Unnamed-code calculations with PBE0 gave the minimum direct gaps of the 6 crystals that contain molybdenum in the table. Relaxation of the structures had been done earlier, with PBE+D3(BJ). Unlike the other columns, the mean atomic mass is fixed by the formula alone.

```
crystal     structure  mean atomic mass (u)  minimum direct gap (eV)
Mo4TeSe4S3         Cm                 76.96                      2.3
V2Mo2O11         R-3m                 31.32                      2.4
WMoSe4          P-3m1                 99.28                      2.5
WMo3Se8         P-6m2                 91.95                      2.6
WMoO4           P-3m1                 57.30                      2.6
WMoS4           P-3m1                 68.01                      2.8
```

Here the minimum direct gap gives no clear indication of the mean atomic mass. The minimum direct gap is largest for WMoS4 (2.8 eV) and smallest for Mo4TeSe4S3 (2.3 eV).